# Band gaps of crystals of two elements

For 11 crystals of two elements, the band gaps were calculated with HSE06 in VASP and collected in the table below. The geometries used here came from an earlier relaxation with PBEsol. The mean atomic mass was not a calculated result. It followed directly from the chemical formula.

| crystal | structure | band gap (eV) | mean atomic mass (u) |
|---|---|---|---|
| B6P | R-3m | 3.5 | 14 |
| In2Te3 | I4_1md | 1.9 | 122 |
| FeP2 | Pnnm | 1.7 | 39 |
| Cu2Se | R-3m | 1.6 | 69 |
| Os2Si3 | P-4c2 | 1.3 | 93 |
| MgB6 | Pm-3m | 0.4 | 13 |
| AlSb | rock salt | 0.0 | 74 |
| ZrSe | rock salt | 0.0 | 85 |
| YSb | rock salt | 0.0 | 105 |
| NiH3 | R-3c | 0.0 | 15 |
| MnS | rock salt | 0.0 | 43 |

Between the mean atomic mass and the band gap, the table revealed no consistent tendency.